Crystals of space group P3m1: minimum direct gaps

Here are 11 crystals of space group P3m1. The columns show minimum direct gaps. These are calculated values. The method is PBEsol+D3, and the program is GPAW. The structures came from an earlier relaxation. That relaxation used PBEsol. The atomic mass values are not results of the calculations. They follow from the composition in the formula.

| crystal | minimum direct gap (eV) | mean atomic mass (u) |
|---|---|---|
| Zn4TeSe3 | 0.5 | 78.25 |
| MgZn2O3 | 1.2 | 33.84 |
| MgCd2Te3 | 1.0 | 105.32 |
| CdZnS2 | 1.3 | 60.48 |
| Cd3Te2Se | 0.2 | 111.90 |
| MgZn2S3 | 2.2 | 41.87 |
| SiC | 2.9 | 20.05 |
| Zn3Te2Se | 0.5 | 88.39 |
| Zn6TeSe4S | 0.4 | 72.32 |
| Al2Ga6As7P | 0.7 | 64.23 |
| MgCdS2 | 1.7 | 50.21 |

There is an inverse trend here. Where the mean atomic mass is higher, the minimum direct gap is mostly smaller. MgCd2Te3 and Zn6TeSe4S break this trend. MgCd2Te3 has the higher mean atomic mass of the two, 105.32 u against 72.32 u. Yet its minimum direct gap is larger: 1.0 eV against 0.4 eV. The top value of the minimum direct gap belongs to SiC: 2.9 eV. The bottom value belongs to Cd3Te2Se: 0.2 eV. Averages help here. The 4 crystals that contain selenium reach a mean minimum direct gap of 0.4 eV. The rest give a mean of 1.6 eV.